This table reports the mean nearest-neighbour distance, longitudinal speed of sound, elastic constant C12 and Debye temperature of 10 crystals of four elements, calculated with SevenNet-l3i5 using SevenNet 0.13.0.

```json
[
  {"crystal": "TiTa2V5C4 (P3m1)", "mean nearest-neighbour distance (Å)": 2.0506, "longitudinal speed of sound (km/s)": 6.1, "C12 (GPa)": 132.02, "elastic Debye temperature (K)": 447.61},
  {"crystal": "Ti3VCN3 (P4mm)", "mean nearest-neighbour distance (Å)": 2.0754, "longitudinal speed of sound (km/s)": 9.4, "C12 (GPa)": 204.79, "elastic Debye temperature (K)": 806.64},
  {"crystal": "MgZnIn4O8 (F-43m)", "mean nearest-neighbour distance (Å)": 2.1004, "longitudinal speed of sound (km/s)": 5.9, "C12 (GPa)": 108.27, "elastic Debye temperature (K)": 428.07},
  {"crystal": "CrMo3C2N2 (P-6m2)", "mean nearest-neighbour distance (Å)": 2.1460, "longitudinal speed of sound (km/s)": 7.7, "C12 (GPa)": 279.66, "elastic Debye temperature (K)": 540.61},
  {"crystal": "Ti3V3Si2C4 (P3m1)", "mean nearest-neighbour distance (Å)": 2.1553, "longitudinal speed of sound (km/s)": 8.1, "C12 (GPa)": 137.62, "elastic Debye temperature (K)": 640.69},
  {"crystal": "MgIn4CdO8 (F-43m)", "mean nearest-neighbour distance (Å)": 2.1594, "longitudinal speed of sound (km/s)": 5.7, "C12 (GPa)": 110.78, "elastic Debye temperature (K)": 392.83},
  {"crystal": "Ba2HfTiO6 (Fm-3m)", "mean nearest-neighbour distance (Å)": 2.2012, "longitudinal speed of sound (km/s)": 6.4, "C12 (GPa)": 98.10, "elastic Debye temperature (K)": 502.77},
  {"crystal": "Mn2ZnCdO4 (P4/mmm)", "mean nearest-neighbour distance (Å)": 2.2679, "longitudinal speed of sound (km/s)": 5.9, "C12 (GPa)": 131.69, "elastic Debye temperature (K)": 397.81},
  {"crystal": "Zn2SiGeP4 (I-4)", "mean nearest-neighbour distance (Å)": 2.3030, "longitudinal speed of sound (km/s)": 5.6, "C12 (GPa)": 58.13, "elastic Debye temperature (K)": 367.30},
  {"crystal": "InAuTeSe (P3m1)", "mean nearest-neighbour distance (Å)": 2.6808, "longitudinal speed of sound (km/s)": 2.8, "C12 (GPa)": 39.24, "elastic Debye temperature (K)": 104.58}
]
```

Crystals with a higher elastic constant C12 tend to have a smaller mean nearest-neighbour distance. An exception is CrMo3C2N2: its elastic constant C12 (279.66 GPa) is higher than that of TiTa2V5C4 (132.02 GPa), yet its mean nearest-neighbour distance, 2.1460 Å, is larger than that of TiTa2V5C4 (2.0506 Å). Likewise, Ti3V3Si2C4 shows the higher elastic constant C12 when compared with MgZnIn4O8 (137.62 GPa and 108.27 GPa, respectively), but its mean nearest-neighbour distance is larger (2.1553 Å against 2.1004 Å).